### Calculated band gaps of crystals of space group P3m1

Here are the calculated band gaps of 8 crystals of space group P3m1. Method: LDA (VWN), run in FLEUR MaX-R8.1. The structures were relaxed beforehand with PBE. The column with mean atomic mass needs no calculation. The formula fixes it.

```
crystal,mean atomic mass (u),band gap (eV)
AlBAs2,46.9,0.264
BaAlSiH,48.4,0.631
NaGaSeS,50.9,0.883
Al2SbAs,62.7,0.146
Al3CuIr,67.3,0.000
TaNbC,95.3,0.000
TaNbSi,100.6,0.000
TaNbGe,115.5,0.000
```

A higher mean atomic mass tends to go with a smaller band gap. Not all crystals follow this. NaGaSeS has a higher mean atomic mass than AlBAs2, 50.9 u against 46.9 u. Its band gap, 0.883 eV, is still larger than the 0.264 eV of AlBAs2.